**Memo on volume per atom, minimum direct gap and density of crystals of three elements**

The table below lists the volume per atom, minimum direct gap and density of 16 crystals of three elements, which I calculated with r2SCAN+D3(BJ)-ATM+SOC in the unnamed plane-wave code. The mean atomic mass in the table is not a calculated result. It follows directly from the chemical formula.

```
crystal                    volume per atom (Å³)  minimum direct gap (eV)  density (g/cm³)  mean atomic mass (u)
LuVO4 (I4_1/amd)                           12.7                    3.326             6.34                  48.3
Be5CdTe6 (P31m)                            24.1                    2.459             5.31                  76.9
KLiO (I4/mmm)                              19.3                    1.978             1.78                  20.7
Al2GaSb3 (P3m1)                            28.9                    0.727             4.68                  81.5
KCuO (I4/mmm)                              19.2                    1.726             3.42                  39.5
HgZnTe2 (R3m)                              31.3                    0.178             6.91                 130.3
LaAlO3 (cubic perovskite)                  10.8                    4.094             6.58                  42.8
Zn5CdTe6 (P31m)                            29.2                    1.434             5.71                 100.4
NaTaO3 (cubic perovskite)                  12.2                    3.345             6.86                  50.4
KAgO (I4/mmm)                              21.5                    2.021             4.19                  54.3
W3MoS8 (P-6m2)                             18.2                    1.357             6.88                  75.3
Hf2GeN4 (I-42d)                            12.6                    2.095             9.12                  69.4
GaTlS2 (P-6m2)                             24.6                    0.812             5.72                  84.6
MgHgTe2 (R3m)                              33.9                    0.420             5.87                 120.0
MoTeS (P6_3mc)                             21.4                    1.368             6.60                  85.2
LaCuO2 (R-3m)                              18.0                    2.715             5.42                  58.6
```

Sorting the table by minimum direct gap puts most crystals in roughly the reverse order by volume per atom, so a larger minimum direct gap usually means a smaller volume per atom. One exception is Be5CdTe6: its minimum direct gap is larger than that of W3MoS8 (2.459 eV against 1.357 eV), yet its volume per atom is larger (24.1 Å³ against 18.2 Å³).